Density of states near the Fermi level and outward shift of the neighbours in point defects in crystals that contain tantalum

I calculated the density of states near the Fermi level and outward shift of the neighbours of 14 point defects in crystals that contain tantalum with r2SCAN, using the unnamed code, and the table lists the results.

\begin{tabular}{lrrrr}
\hline
crystal & crystal structure & defect & DOS within 0.4 eV of the Fermi level (states/eV per atom) & mean outward shift of neighbours (Å) \\
\hline
Ta8W & I4/mmm & Ta vacancy (8-fold site), cell of 26 atoms & 1.136 & -0.110 \\
Ta5Si3 & P6\_3/mcm & Ta vacancy (8-fold site), cell of 31 atoms & 0.605 & -0.093 \\
Ti3TaSi3Ge & Pmm2 & Ta-on-Ge antisite, cell of 32 atoms & 0.597 & -0.026 \\
TaRe & Cmmm & Re-on-Ta antisite, cell of 32 atoms & 0.535 & -0.025 \\
TiTaSi2 & P-6m2 & Si vacancy, cell of 35 atoms & 0.535 & -0.120 \\
Zr2TaGe2 & P4/mbm & Ta vacancy, cell of 39 atoms & 0.483 & -0.004 \\
TaNb2VC3 & R3m & Ta vacancy, cell of 27 atoms & 0.461 & 0.058 \\
Ti3Ta3Al2C4 & P-3m1 & Ti vacancy (3-fold site), cell of 47 atoms & 0.333 & 0.047 \\
TiTaNbC3 & Cm & Ta-on-Ti antisite, +0.75\% biaxial strain in the (10-10) plane, cell of 24 atoms & 0.310 & 0.011 \\
Hf2Ta2NbC5 & R3m & Hf-on-Ta antisite (site 1 of 2), cell of 30 atoms & 0.251 & 0.028 \\
HfTa2C3 & Immm & Ta vacancy, cell of 29 atoms & 0.218 & 0.098 \\
Ta3B4 & Immm & Ta vacancy (7-fold site), cell of 34 atoms & 0.192 & -0.034 \\
TaSi2C3 & P3m1 & Ta-on-Si antisite (site 4 of 4), cell of 48 atoms & 0.172 & 0.114 \\
Ta5NbN6 & Pm & Nb-on-Ta antisite (site 4 of 5), cell of 24 atoms & 0.104 & 0.014 \\
\hline
\end{tabular}

Where one crystal has a larger outward shift of the neighbours than another, its density of states near the Fermi level is usually lower. The Ta vacancy in TaNb2VC3 has a larger outward shift of the neighbours than the Ta vacancy in Ta3B4 (0.058 Å against −0.034 Å), yet its density of states near the Fermi level is higher: 0.461 states/eV per atom against 0.192 states/eV per atom. The density of states near the Fermi level ranges from 0.104 states/eV per atom for the Nb-on-Ta antisite in Ta5NbN6 to 1.136 states/eV per atom for the Ta vacancy in Ta8W.